**Computed values of band gap, density and effective electron mass for crystals that contain selenium**

For this report, the band gap, density and effective electron mass of 15 crystals that contain selenium were calculated with r2SCAN using the unnamed plane-wave code, and the results are collected in the following table.

```
crystal	band gap (eV)	density (g/cm³)	electron mass (mₑ)
MgCd2HgSe4 (I-42m)	1.1	5.6	0.11
Cs3KNa4Se4 (P-43m)	2.0	3.1	0.32
ScZnAsSe (R3m)	1.9	4.3	0.20
CdSe (wurtzite)	1.1	5.5	0.10
K3NaTeSeO8 (P3m1)	3.6	3.4	0.66
GaCd2AgSe4 (I-42m)	0.9	5.6	0.10
Li4SeSO8 (P-1)	5.3	2.6	1.01
BaNa2SiSe4 (I-42m)	2.7	3.9	0.45
Al2Au2SeS3 (C2)	2.2	5.9	0.34
SnSeO5 (Pnma)	0.5	4.0	0.31
ScCuSe2 (I-42d)	1.3	4.6	1.09
LiTaSe3 (R3c)	1.0	6.4	0.45
GaAg2BTeSe3 (P1)	1.3	5.9	0.13
Mg3Zn2CdSe3S3 (P31m)	2.4	3.8	0.18
AlAuSe2 (I-42d)	0.6	6.5	0.09
```

- The two ends of the range of density are AlAuSe2, with the highest density of 6.5 g/cm³, and Li4SeSO8, with the lowest density of 2.6 g/cm³.
- There is a tendency in the table for a larger band gap to go together with a lower density, even if not every crystal fits it.
- When Al2Au2SeS3 and SnSeO5 are compared, the tendency is reversed: Al2Au2SeS3 has the larger band gap, 2.2 eV against 0.5 eV, yet its density is higher, 5.9 g/cm³ against 4.0 g/cm³.
- Among the 3 crystals that contain oxygen, the density averages 3.3 g/cm³, whereas the other crystals average 5.1 g/cm³.

Calculations like these do not establish whether all of the crystals can be made in practice, and some of them exist only on paper.